Density, mean nearest-neighbour distance and formation energy for a set of crystals of three elements

For 10 crystals of three elements, the density, mean nearest-neighbour distance and formation energy below were computed with r2SCAN using VASP. No calculation is needed for the mean atomic mass: the formula gives it.

\begin{tabular}{lrrrr}
\hline
crystal & density (g/cm³) & mean nearest-neighbour distance (Å) & mean atomic mass (u) & formation energy (eV/atom) \\
\hline
LaAgO3 (R-3c) & 7.268 & 2.1653 & 58.96 & -1.9325 \\
AlIn3Te4 (Cmcm) & 5.514 & 2.8435 & 110.23 & -0.4269 \\
BaGeO3 (P2\_12\_12\_1) & 5.018 & 1.9257 & 51.59 & -2.5215 \\
V6CN5 (P2/m) & 6.161 & 2.0332 & 32.31 & -1.0926 \\
Si3GeSn4 (Pmm2) & 4.777 & 2.5706 & 78.97 & 0.1343 \\
La3YN4 (Pm-3m) & 6.585 & 2.6062 & 70.21 & -1.6365 \\
NbAl3Mo4 (P4/mmm) & 7.356 & 2.6346 & 69.71 & -0.0803 \\
LiSbS2 (P3m1) & 3.129 & 2.5112 & 48.21 & -0.6753 \\
CuAu5Sn6 (R-3) & 10.915 & 2.7521 & 146.72 & -0.1092 \\
B3SbN4 (P-43m) & 5.166 & 1.7356 & 26.28 & 0.3486 \\
\hline
\end{tabular}

In most pairs of crystals, the one with the larger mean nearest-neighbour distance also has the higher mean atomic mass. The trend fails for NbAl3Mo4 against Si3GeSn4. With the larger mean nearest-neighbour distance (2.6346 Å against 2.5706 Å), NbAl3Mo4 has the lower mean atomic mass (69.71 u against 78.97 u). At the extremes of mean nearest-neighbour distance stand AlIn3Te4 with 2.8435 Å and B3SbN4 with 1.7356 Å.